### Crystals that contain tin: volume per atom and density

The table below gives the volume per atom and density of 15 crystals that contain tin, calculated with PBE in VASP. The mean atomic mass is simply derived from the formula and is not a calculated result. With PBE, volumes usually come out slightly larger than measured. The densities are correspondingly slightly too low.

| crystal | structure | mean atomic mass (u) | volume per atom (Å³) | density (g/cm³) |
|---|---|---|---|---|
| Mg2SnP2 | P-4m2 | 45.85 | 21.43 | 3.554 |
| HfSn3O8 | C2 | 55.22 | 25.64 | 3.577 |
| CsSnIBrCl | P4/mmm | 98.77 | 42.39 | 3.869 |
| ZrTiSiSnO8 | I-4m2 | 34.49 | 11.85 | 4.834 |
| BaFeSnTe4 | I-4 | 117.47 | 38.42 | 5.077 |
| ZnSn2Se3 | I4/mmm | 89.95 | 25.89 | 5.771 |
| SrFe2SnO6 | P4/mmm | 41.40 | 11.38 | 6.040 |
| PbSnS2 | P4/mmm | 97.51 | 26.09 | 6.205 |
| Ba3Zr2SnO9 | P4/mmm | 57.14 | 15.03 | 6.312 |
| InSn4 | Ccce | 117.93 | 29.34 | 6.675 |
| Fe2SnPbO6 | R3 | 53.36 | 12.39 | 7.150 |
| VFe2Sn | Ama2 | 70.34 | 14.51 | 8.050 |
| Mn3Cu3Sn2 | Amm2 | 74.11 | 14.81 | 8.307 |
| InPdSn | P3m1 | 113.32 | 22.08 | 8.521 |
| In2AuSn | P3m1 | 136.33 | 25.95 | 8.724 |

The largest volume per atom belongs to CsSnIBrCl (42.39 Å³), and the smallest volume per atom to SrFe2SnO6 (11.38 Å³). Crystals with a larger volume per atom tend, on the whole, to have a higher mean atomic mass as well. An exception can be seen in CsSnIBrCl, whose volume per atom (42.39 Å³) is larger than that of In2AuSn (25.95 Å³), while its mean atomic mass (98.77 u) is lower than that of In2AuSn (136.33 u). A further exception concerns Mg2SnP2 and VFe2Sn: Mg2SnP2 has the larger volume per atom of the two (21.43 Å³ against 14.51 Å³), yet its mean atomic mass is lower than that of VFe2Sn (45.85 u against 70.34 u). For ZnSn2Se3 and In2AuSn, the volume per atom hardly differs (25.89 Å³ against 25.95 Å³), while the mean atomic mass differs clearly (89.95 u against 136.33 u). Averaged over the 5 crystals that contain oxygen, the volume per atom is 15.26 Å³. For the remaining crystals it is 26.09 Å³.